The table below lists the outward shift of the neighbours, maximum gap near the Fermi level and maximum shift of a host atom of 7 gallium vacancies in crystals that contain antimony, calculated with r2SCAN in the unnamed plane-wave code.

```
crystal      crystal structure                                                                  defect  mean outward shift of neighbours (Å)  max. gap near the Fermi level (eV)  max. shift of a host atom (Å)
TaGa2SbO8                 Cmmm                                            Ga vacancy, cell of 23 atoms                                  0.11                                1.39                           0.47
GaIn3SbP3                  R3m                                            Ga vacancy, cell of 31 atoms                                 -0.50                                0.54                           2.14
GaAlSb2                   P3m1                                            Ga vacancy, cell of 35 atoms                                 -0.18                                0.49                           0.30
AlGaInSb2P              C222_1                                            Ga vacancy, cell of 23 atoms                                 -0.31                                0.41                           0.34
GaSb               zinc blende                                            Ga vacancy, cell of 31 atoms                                 -0.32                                0.41                           0.32
AlGaSbAs                   R3m  Ga vacancy, +0.8% biaxial strain in the (0001) plane, cell of 27 atoms                                 -0.27                                0.40                           0.35
Al3Ga3SbAs5               P3m1                    Ga vacancy (next to 3 As and 1 Sb), cell of 47 atoms                                 -0.23                                0.32                           0.48
```

Of the crystals listed, the Ga vacancy in TaGa2SbO8 has the largest outward shift of the neighbours, at 0.11 Å, while the Ga vacancy in GaIn3SbP3 has the smallest, at -0.50 Å. Within this table, knowing the maximum shift of a host atom of a crystal tells one little about its outward shift of the neighbours.